Below are 7 crystals that contain sodium with their band gap and formation energy, each calculated with PBEsol using VASP 6.6.1.

```
crystal,band gap (eV),formation energy (eV/atom)
Na2CaZrO4 (P1),3.4,-2.72
Na4TeO5 (P-1),2.1,-1.61
Na2Li2AgBr2Cl3 (Imm2),2.8,-1.47
NaLaSn2S6 (P4/mmm),0.0,-0.81
NaLi3Ge8N12 (Cm),2.7,-0.44
NaCd (CsCl type),0.0,0.00
Na6TeC (P-6m2),0.0,0.21
```

As a rule, a higher formation energy goes with a smaller band gap in this table. One exception: Na2Li2AgBr2Cl3 has a higher formation energy than Na4TeO5 (−1.47 eV/atom against −1.61 eV/atom), while its band gap is larger (2.8 eV against 2.1 eV). The highest formation energy belongs to Na6TeC, the lowest to Na2CaZrO4.